## Bulk modulus and minimum optical phonon frequency of crystals of three elements

Calculated values of bulk modulus and minimum optical phonon frequency for 18 crystals of three elements follow. Method: PET-MAD-S 1.6. Program: UPET 0.3.1.

```json
[
  {"crystal": "NaBCl4 (Cmcm)", "bulk modulus (GPa)": 11.78, "min. optical phonon at Γ (cm⁻¹)": 10.7},
  {"crystal": "Li6Mg5Al (P3m1)", "bulk modulus (GPa)": 29.49, "min. optical phonon at Γ (cm⁻¹)": 77.9},
  {"crystal": "VGe2Sb (R3m)", "bulk modulus (GPa)": 54.72, "min. optical phonon at Γ (cm⁻¹)": 79.6},
  {"crystal": "AgIrTe4 (P2_1/c)", "bulk modulus (GPa)": 62.39, "min. optical phonon at Γ (cm⁻¹)": 26.6},
  {"crystal": "Si3Ge4Pb (Cm)", "bulk modulus (GPa)": 66.18, "min. optical phonon at Γ (cm⁻¹)": 43.0},
  {"crystal": "Ga3In2P5 (Cm)", "bulk modulus (GPa)": 72.48, "min. optical phonon at Γ (cm⁻¹)": 65.2},
  {"crystal": "Ag6SnBi (Pmm2)", "bulk modulus (GPa)": 83.60, "min. optical phonon at Γ (cm⁻¹)": 45.2},
  {"crystal": "In4AuIr (R-3m)", "bulk modulus (GPa)": 86.35, "min. optical phonon at Γ (cm⁻¹)": 43.3},
  {"crystal": "Lu4As3P (Pm-3m)", "bulk modulus (GPa)": 89.42, "min. optical phonon at Γ (cm⁻¹)": 84.0},
  {"crystal": "In2PN (P3m1)", "bulk modulus (GPa)": 89.87, "min. optical phonon at Γ (cm⁻¹)": 68.6},
  {"crystal": "Cu3AsP (Pmm2)", "bulk modulus (GPa)": 97.84, "min. optical phonon at Γ (cm⁻¹)": 90.4},
  {"crystal": "IrSbS (Pmn2_1)", "bulk modulus (GPa)": 127.33, "min. optical phonon at Γ (cm⁻¹)": 98.8},
  {"crystal": "Zr2RuSi (P6_3/mmc)", "bulk modulus (GPa)": 127.75, "min. optical phonon at Γ (cm⁻¹)": 70.7},
  {"crystal": "Zr2N2O (I4/mmm)", "bulk modulus (GPa)": 142.08, "min. optical phonon at Γ (cm⁻¹)": 159.5},
  {"crystal": "TaWGe4 (P4/mmm)", "bulk modulus (GPa)": 154.44, "min. optical phonon at Γ (cm⁻¹)": 119.2},
  {"crystal": "HfWSi (P3m1)", "bulk modulus (GPa)": 155.18, "min. optical phonon at Γ (cm⁻¹)": 110.3},
  {"crystal": "Si6SnC9 (P3m1)", "bulk modulus (GPa)": 166.72, "min. optical phonon at Γ (cm⁻¹)": 51.9},
  {"crystal": "Ge5SnN8 (R-3m)", "bulk modulus (GPa)": 218.27, "min. optical phonon at Γ (cm⁻¹)": 126.9}
]
```

As a rule, the minimum optical phonon frequency is higher where the bulk modulus is higher. Against this, In4AuIr has a higher bulk modulus than Li6Mg5Al (86.35 GPa against 29.49 GPa) but a lower minimum optical phonon frequency (43.3 cm⁻¹ against 77.9 cm⁻¹). Si6SnC9 is also an exception: its bulk modulus is higher than that of Lu4As3P (166.72 GPa against 89.42 GPa), yet its minimum optical phonon frequency, 51.9 cm⁻¹, is lower than the 84.0 cm⁻¹ of Lu4As3P. Ge5SnN8 has the highest bulk modulus in the table (218.27 GPa), NaBCl4 the lowest bulk modulus (11.78 GPa).